# Calculated formation energy, volume per atom and minimum direct gap of crystals that contain calcium

For this exercise I calculated the formation energy, volume per atom and minimum direct gap of 7 crystals that contain calcium with PBEsol+D3, running SIESTA, and collected the results in the table below.

```
crystal,structure,formation energy (eV/atom),volume per atom (Å³),minimum direct gap (eV)
Ca2AsI,R-3m,-1.7264,28.76,1.78
Ca2AsBr,R-3m,-1.8302,26.47,1.73
Ca2MgCdI2N2,Cmm2,-0.9542,25.10,0.63
Ca2MgHgI2N2,Cmm2,-0.9368,25.09,0.76
Ca2AsCl,R-3m,-1.8881,24.99,1.61
CaF2,Pnnm,-4.1877,15.39,6.84
SrCaO4,I422,-2.1207,12.32,2.93
```

As a rule, where the minimum direct gap is larger, the formation energy is lower. Compare Ca2AsI with Ca2AsCl: with minimum direct gap values of 1.78 eV and 1.61 eV, the minimum direct gap of Ca2AsI is larger. Its formation energy, however, is higher, at -1.7264 eV/atom against -1.8881 eV/atom. Moving one element down its group gives Ca2AsCl 1.61 eV, Ca2AsBr 1.73 eV, Ca2AsI 1.78 eV. The minimum direct gap increases throughout.